We use UPET with PET-OMAD-S to calculate the mean nearest-neighbour distance and surface energy of 20 films with (11-20) faces that contain arsenic. The table shows the results.

| crystal | crystal structure | film | mean nearest-neighbour distance (Å) | surface energy (J/m²) |
|---|---|---|---|---|
| MgSnAs2(11-20) | R3m | 6.5 Å | 2.556 | 0.55 |
| AlIn2SbAs2(11-20) | P3m1 | 4.3 Å | 2.555 | 0.44 |
| Ga2InBiAs2(11-20) | P3m1 | 8.6 Å | 2.550 | 0.34 |
| Ga3Sb2As(11-20) | P3m1 | 8.6 Å | 2.541 | 0.51 |
| GaIn2As3(11-20) | P3m1 | 8.6 Å | 2.535 | 0.51 |
| AlGaBiAs(11-20) | R3m | 8.6 Å | 2.534 | 0.39 |
| Ga2InSbAs2(11-20) | P3m1 | 8.4 Å | 2.509 | 0.51 |
| Ga3SbAs2(11-20) | P3m1 | 8.2 Å | 2.476 | 0.54 |
| AlTlAsP(11-20) | P3m1 | 12.3 Å | 2.452 | 0.42 |
| Ga3In2As4P(11-20) | R3m | 6.1 Å | 2.450 | 0.63 |
| GaAs(11-20) | wurtzite | 6.0 Å | 2.433 | 0.60 |
| ZnSiBiAs(11-20) | R3m | 8.3 Å | 2.426 | 0.56 |
| Ga2In3AsP4(11-20) | R3m | 4.1 Å | 2.393 | 0.56 |
| Zn2AsBr(11-20) | R3m | 6.1 Å | 2.389 | 0.25 |
| Al4GaAs2P3(11-20) | R3m | 7.9 Å | 2.365 | 0.87 |
| AlGaAsP(11-20) | P3m1 | 7.9 Å | 2.364 | 0.74 |
| AlGa3AsP3(11-20) | R3m | 9.7 Å | 2.350 | 0.83 |
| NiAs(11-20) | NiAs type | 3.6 Å | 2.301 | 0.80 |
| In2AsN(11-20) | P3m1 | 7.9 Å | 2.238 | 0.29 |
| AlGaAsN(11-20) | R3m | 3.5 Å | 1.973 | 0.28 |

For this set of crystals, knowing the surface energy tells us little about the mean nearest-neighbour distance. The largest mean nearest-neighbour distance we find is that of MgSnAs2(11-20), 2.556 Å, and the smallest mean nearest-neighbour distance is that of AlGaAsN(11-20), 1.973 Å.